# Data brief: minimum direct gaps of crystals with the cubic perovskite structure

Below are minimum direct gaps of 10 crystals with the cubic perovskite structure. None of the values is measured. They were computed in Elk 10.4.9 with PBEsol. These calculations start from structures relaxed with PBE. The mean atomic mass is not a calculated result. It follows from the formula.

```
crystal	minimum direct gap (eV)	mean atomic mass (u)
HfPbO3	2.37	86.7
CsCdCl3	1.99	70.3
SrHfO3	3.89	62.8
BaZrO3	3.31	55.3
KCdCl3	2.29	51.6
LiTaO3	3.05	47.2
BaTiO3	1.84	46.6
LaAlO3	3.53	42.8
SrTiO3	2.14	36.7
CaTiO3	2.29	27.2
```

At the top of the minimum direct gap range is SrHfO3, with 3.89 eV. At the bottom is BaTiO3, with 1.84 eV. Knowing the minimum direct gap of a crystal here says little about its mean atomic mass. The series CaTiO3 2.29 eV, SrTiO3 2.14 eV, BaTiO3 1.84 eV changes one element, moving down its group. The minimum direct gap decreases every time.